**Exercise: comparing maximum zone-centre phonon frequency without LO shift and extinction coefficient at 193 nm across crystals that contain antimony**

We start from a table of 10 crystals that contain antimony. For each one it gives the maximum zone-centre phonon frequency without LO shift and extinction coefficient at 193 nm, as calculated with PBEsol in VASP 6.6.1.

```
crystal    structure  max. phonon at Γ, no LO shift (cm⁻¹)  extinction coefficient at 193 nm
Sb2Te3        I4_1md                                   167                               1.8
GaInSbAs        Pmm2                                   223                               2.2
ScAg2SbS4       P2/m                                   272                               1.9
In3SbAsP          Pm                                   304                               2.2
AlGaSbAs        Pmm2                                   343                               2.4
CaMg2SbN      P4/mmm                                   407                               2.1
CuSiSbS          R3m                                   528                               2.2
GaBSbAs         Pmm2                                   561                               2.7
Ba2BiSbO6        R-3                                   665                               1.1
BaHfSb2O8      P-3m1                                   926                               0.9
```

Of the crystals in the table, GaBSbAs has the highest extinction coefficient at 193 nm, 2.7, and BaHfSb2O8 the lowest, 0.9. In this table, the extinction coefficient at 193 nm and the maximum zone-centre phonon frequency without LO shift show no clear relation.